We calculated the formation energy and band gap of 19 crystals of four elements at the r2SCAN level with GPAW 26.7.0. The values are listed in the table below. The mean atomic mass listed in the table is not a calculated quantity but follows directly from the chemical formula.

```
crystal      structure  formation energy (eV/atom)  band gap (eV)  mean atomic mass (u)
Sr3HfSn2S9        Cmmm                     −1.3346          0.000                 64.49
Si3Ge2Pb3C4         Cm                      0.6864          0.000                 74.93
ZrHfTi2N4         Cccm                     −1.8877          0.000                 52.68
Ti2NbWO8          C222                     −2.7584          0.000                 41.71
Ge3SnTe2S2      P4/mmm                     −0.0028          0.000                 81.99
Ta5NbC2N4           Cm                     −1.0485          0.000                 89.81
LaLuB4C4          P4/m                     −0.5089          0.000                 40.52
HfNb3Si2C6        P3m1                     −0.1343          0.000                 48.79
Ag2AuPdSn2      P4/nmm                     −0.1424          0.000                126.09
Sr7CaIn2Bi2       Fmm2                     −0.6318          0.000                108.42
Ba3ZrTi2Se9       P4mm                     −1.7249          0.000                 87.31
Hf2Sn2SeS7          Cm                     −1.0930          0.600                 74.82
Ba2Li2CS         P-6m2                     −0.5136          0.693                 55.44
Ba2TaBiO6         Amm2                     −2.6256          0.953                 76.06
Ba3ZrTi2O9      P4/mmm                     −3.4304          2.167                 49.53
ZrHfN2O             Cm                     −2.3894          2.192                 62.75
La2ScAl3O9        Cmmm                     −3.4209          2.613                 36.51
Ba3Ti2SnO9        Cmm2                     −3.0684          2.848                 51.36
LaYAl2O6           R32                     −3.5778          5.058                 37.78
```

As a rule, though not in every case, the band gap is smaller for crystals whose formation energy is higher. Ba2Li2CS and Ti2NbWO8 provide a counterexample. The formation energy of Ba2Li2CS is higher (−0.5136 eV/atom against −2.7584 eV/atom), but the band gap of Ba2Li2CS is larger (0.693 eV against 0.000 eV).